Effective electron mass and ionisation energy of single layers that contain bromine

For 6 single layers that contain bromine, the effective electron mass and ionisation energy were calculated with r2SCAN in VASP. The results are listed in the table below.

| crystal | electron mass (mₑ) | ionisation energy (eV) |
|---|---|---|
| BiSBr | 0.154 | 7.10 |
| PbBr2 | 0.349 | 7.29 |
| Mg2Br3Cl | 0.373 | 7.06 |
| PbBrF | 0.435 | 7.45 |
| HgBr2 | 0.557 | 7.32 |
| InBr3 | 0.698 | 7.68 |

No crystal in the table exceeds the effective electron mass of InBr3, which is 0.698 mₑ, and none falls below that of BiSBr, which is 0.154 mₑ. There is a general tendency for the ionisation energy to be higher where the effective electron mass is larger. Compare Mg2Br3Cl (effective electron mass 0.373 mₑ, ionisation energy 7.06 eV) with BiSBr (effective electron mass 0.154 mₑ, ionisation energy 7.10 eV). The effective electron mass is larger for Mg2Br3Cl, but the ionisation energy is lower, contrary to the tendency.